## Computed data for films with (100) faces: maximum atomic spin moment and work function

All values in the table were calculated with LDA in SIESTA and give the maximum atomic spin moment and work function of 7 films with (100) faces. All crystal structures were relaxed beforehand with PBE.

```
crystal        crystal structure                    film  max. spin moment of an atom (μB)  work function (eV)
MnCoSi(100)                 Pnma                   8.6 Å                              3.68                3.96
Fe2Co5(100)                 C2/m                  11.8 Å                              2.95                4.13
Fe2Co3Ru(100)                  –  8 Å, Ru at the surface                              2.65                4.49
Fe2As(100)                P4/nmm                   5.5 Å                              2.60                4.63
VCoCu(100)                  I4mm                   4.5 Å                              1.09                4.13
TiVO4(100)                 I-4m2                   7.5 Å                              0.98                5.00
Ni2Au(100)                  C2/m                   6.5 Å                              0.70                5.32
```

Of all entries, MnCoSi(100) has the largest maximum atomic spin moment and Ni2Au(100) the smallest maximum atomic spin moment, with 3.68 μB and 0.70 μB. Where the maximum atomic spin moment is larger, the work function is mostly smaller. Against this tendency, Fe2Co3Ru(100) has a larger maximum atomic spin moment than VCoCu(100) (2.65 μB and 1.09 μB) and still a larger work function (4.49 eV and 4.13 eV). Averaged over the 4 crystals that contain cobalt, the maximum atomic spin moment is 2.59 μB. The remaining crystals average 1.43 μB.